## Calculated minimum direct gap, ionisation energy and electron affinity across films with (110) faces

For 13 films with (110) faces, the minimum direct gap, ionisation energy and electron affinity listed here were calculated with r2SCAN, using VASP. All structures had first been relaxed with PBEsol.

| crystal | crystal structure | film | minimum direct gap (eV) | ionisation energy (eV) | electron affinity (eV) |
|---|---|---|---|---|---|
| MgF2(110) | rutile | 13.1 Å | 6.9 | 9.39 | 2.54 |
| NbGaO4(110) | C2/m | 3.6 Å | 4.1 | 7.84 | 3.87 |
| PbCl2(110) | fluorite | 12.2 Å | 3.8 | 6.81 | 3.09 |
| GaAgSe2(110) | I-42d | 4.2 Å | 2.7 | 6.25 | 3.66 |
| BeSe(110) | zinc blende | 10.9 Å | 3.4 | 6.25 | 3.41 |
| AlP(110) | zinc blende | 5.8 Å | 0.8 | 5.79 | 5.16 |
| ZnO(110) | rock salt | 9.1 Å | 0.5 | 5.26 | 4.80 |
| YbH2(110) | Pnma | 8.9 Å | 3.5 | 5.07 | 1.59 |
| CsTlICl(110) | P4mm | 10.2 Å | 3.2 | 5.05 | 1.87 |
| SiGe(110) | zinc blende | 9.8 Å, H-capped | 1.3 | 4.67 | 3.35 |
| GaBi(110) | zinc blende | 9.0 Å | 0.4 | 4.15 | 3.93 |
| Ba2PtH6(110) | Cmce | 8.2 Å | 2.5 | 3.83 | 1.49 |
| CsKS(110) | half-Heusler | 13.7 Å | 2.3 | 3.32 | 1.13 |

Of the crystals listed, MgF2(110) has the highest ionisation energy, 9.39 eV, and CsKS(110) the lowest, 3.32 eV. Crystals with a higher ionisation energy mostly have a larger minimum direct gap as well. One exception is ZnO(110): its ionisation energy is higher than that of Ba2PtH6(110) (5.26 eV against 3.83 eV), yet its minimum direct gap, 0.5 eV, is smaller than that of Ba2PtH6(110), 2.5 eV. A further exception is found for GaAgSe2(110) and YbH2(110). GaAgSe2(110) has the higher ionisation energy (6.25 eV against 5.07 eV), yet its minimum direct gap of 2.7 eV is smaller than the 3.5 eV of YbH2(110).